The following table reports calculated band gaps for 6 crystals of space group Imm2 that contain nitrogen, obtained with PBE in GPAW. Prior to these calculations, the crystal structures were relaxed with PBEsol. Unlike the other columns, the mean atomic mass does not result from the calculations and is obtained from the formula alone.

| crystal | mean atomic mass (u) | band gap (eV) |
|---|---|---|
| YScGaN3 | 40.93 | 0.959 |
| HfNbMoN3 | 68.23 | 0.000 |
| YScAlN3 | 33.81 | 0.578 |
| HfTiNbN3 | 60.21 | 0.000 |
| ZrHf2Ti2N5 | 61.40 | 0.000 |
| YScInN3 | 48.45 | 1.142 |

In general, the band gap decreases as the mean atomic mass increases, so that a higher mean atomic mass mostly goes with a smaller band gap. Comparing YScInN3 and YScAlN3 shows a deviation from this behaviour, since YScInN3 combines a higher mean atomic mass (48.45 u against 33.81 u) with a band gap that is larger (1.142 eV against 0.578 eV). The band gap grows steadily along YScAlN3 0.578 eV, YScGaN3 0.959 eV, YScInN3 1.142 eV, a series in which one element descends through its group while the rest of the composition is unchanged. The mean band gap is 0.893 eV among the 3 crystals that contain yttrium and 0.000 eV among the remaining ones.